## Notes on crystals that contain platinum: maximum zone-centre phonon frequency without LO shift and minimum optical phonon frequency

This table gives the maximum zone-centre phonon frequency without LO shift and minimum optical phonon frequency of 14 crystals that contain platinum. The values are results of calculations with PET-OMat-S in UPET 0.3.1.

```
crystal,"max. phonon at Γ, no LO shift (cm⁻¹)",min. optical phonon at Γ (cm⁻¹)
Nb4Pt3P8 (P-4m2),347,-131.5
Ga2In3Pt3 (Pmm2),232,-46.8
Fe2CoPt (Cmcm),266,65.4
MnPtTe2 (Imm2),181,44.8
CoNi9Pt2 (P4/mmm),268,83.1
Pt2P (antifluorite),204,117.9
Ni2AuPtSi2 (P3m1),373,75.5
GaFe6Pt (P4/mmm),274,105.6
CoNi6Pt (Fm-3m),292,107.8
Fe3Ni2Pt (C2/m),260,124.1
FeCoNi5Pt (P4/mmm),263,116.3
Co2PtRuSi4 (Pm),420,111.7
Zr2PtWSi4 (Pm),400,89.6
Co3NiPtSi5 (P4mm),353,-58.6
```

At the top of the range lies Co2PtRuSi4, with a maximum zone-centre phonon frequency without LO shift of 420 cm⁻¹. At the bottom lies MnPtTe2, with 181 cm⁻¹. Knowing the maximum zone-centre phonon frequency without LO shift of a crystal in this table does not tell us much about its minimum optical phonon frequency. Of the crystals listed, 4 contain silicon. Their mean maximum zone-centre phonon frequency without LO shift is 386 cm⁻¹. The mean for the remainder is 259 cm⁻¹. Negative values in this phonon table should be read as imaginary frequencies. Where such a frequency appears, the structure is not stable in the form given. Calculations of this kind do not show whether all of these crystals can be made. Some of them exist only on paper.